# Band gap, mean nearest-neighbour distance and density in crystals that contain yttrium

Below you find the band gap, mean nearest-neighbour distance and density of 9 crystals that contain yttrium. None of these values were measured. They were calculated with PBEsol in Quantum ESPRESSO.

| crystal | band gap (eV) | mean nearest-neighbour distance (Å) | density (g/cm³) |
|---|---|---|---|
| La3YFe4O12 (Im-3m) | 0.0 | 2.05 | 7.002 |
| La2Y2Sc3AlO12 (P-4) | 3.3 | 2.05 | 5.606 |
| YGaN2 (Pmc2_1) | 1.2 | 2.02 | 5.450 |
| YScGa4N6 (Cm) | 2.7 | 1.98 | 5.421 |
| YCuSO (R3m) | 1.0 | 2.21 | 5.294 |
| Y2O3 (Ia-3) | 4.1 | 2.24 | 5.117 |
| YNiSi3 (Cmmm) | 0.0 | 2.39 | 4.834 |
| YScAl2N4 (R3m) | 0.2 | 2.16 | 4.824 |
| Y2PCl3 (P4/mmm) | 0.0 | 2.66 | 3.342 |

The density and the mean nearest-neighbour distance tend to move in opposite directions. Where the density is higher, the mean nearest-neighbour distance is usually smaller. A few crystals may not follow this. Not every crystal follows this trend. Compare La3YFe4O12 with YScGa4N6. La3YFe4O12 has the higher density of the two, 7.002 g/cm³ against 5.421 g/cm³. Yet its mean nearest-neighbour distance is larger, 2.05 Å against 1.98 Å.